**Computed density of states near the Fermi level, change in volume per atom and distance to the site's neighbours across phosphorus-doped crystals that contain sulfur**

Below you'll find density of states near the Fermi level, change in volume per atom and distance to the site's neighbours of 10 phosphorus-doped crystals that contain sulfur, as calculated with rev-vdW-DF2 in VASP 6.6.1.

| crystal | crystal structure | defect | DOS within 0.4 eV of the Fermi level (states/eV per atom) | change in volume (%) | mean distance to neighbours (Å) |
|---|---|---|---|---|---|
| PdPtTeS | R3m | P-doped, cell of 28 atoms | 0.48 | 0.6 | 2.34 |
| Pt4Se5S3 | P3m1 | P-doped, cell of 36 atoms | 0.20 | -0.7 | 2.41 |
| TaWSe2S2 | P3m1 | P-doped, cell of 24 atoms | 0.48 | -0.1 | 2.43 |
| Pt2TeSeS2 | P3m1 | P-doped, cell of 24 atoms | 0.24 | -1.4 | 2.43 |
| TaNbTe2SeS | P3m1 | P-doped, cell of 36 atoms | 0.74 | 0.3 | 2.46 |
| TaWS4 | P-6m2 | P-doped, cell of 24 atoms | 0.35 | 0.1 | 2.46 |
| NbW2SnS8 | P-6m2 | P-doped, cell of 36 atoms | 0.27 | 0.1 | 2.46 |
| HfPtTe2S2 | Pm | P-doped, cell of 24 atoms | 0.27 | -0.1 | 2.50 |
| ZrVSe2S2 | P-3m1 | P-doped, cell of 24 atoms | 0.47 | -1.9 | 2.58 |
| SnPbSeS | P3m1 | P-doped, cell of 36 atoms | 0.13 | -2.1 | 2.73 |

P-doped TaNbTe2SeS has the highest density of states near the Fermi level here (0.74 states/eV per atom), and P-doped SnPbSeS the lowest (0.13 states/eV per atom). By and large, the density of states near the Fermi level is higher for crystals whose change in volume per atom is larger. Not every crystal follows the trend. For P-doped NbW2SnS8 the change in volume per atom is 0.1 %, larger than the -1.9 % of P-doped ZrVSe2S2, and still its density of states near the Fermi level (0.27 states/eV per atom) is lower than that of P-doped ZrVSe2S2 (0.47 states/eV per atom). For the 3 entries that contain tantalum, the mean density of states near the Fermi level comes to 0.52 states/eV per atom. The remaining crystals average 0.29 states/eV per atom.